The table lists refractive index and mean nearest-neighbour distance for 7 crystals that contain phosphorus. We compute every value with PBEsol, running VASP.

```
crystal,structure,long-wavelength refractive index,mean nearest-neighbour distance (Å)
InPSe2S2,C2,2.64,2.1858
BaNa2MgP2O8,P-3m1,1.69,1.7809
NaPN2,I-42d,2.01,1.8328
GaPSe2S2,C2,2.62,2.1538
VIn2PO8,Amm2,1.93,1.7045
B2AsP,P3m1,3.08,1.9873
K2Mg2SbP,Imma,2.63,2.9533
```

When the refractive index goes up, the mean nearest-neighbour distance mostly goes up with it. Compare B2AsP with K2Mg2SbP. With 3.08 against 2.63, B2AsP has the higher refractive index, yet its mean nearest-neighbour distance of 1.9873 Å comes out smaller than the 2.9533 Å we find for K2Mg2SbP. A calculation like this does not settle whether all these crystals can be made. Some of them exist only on paper.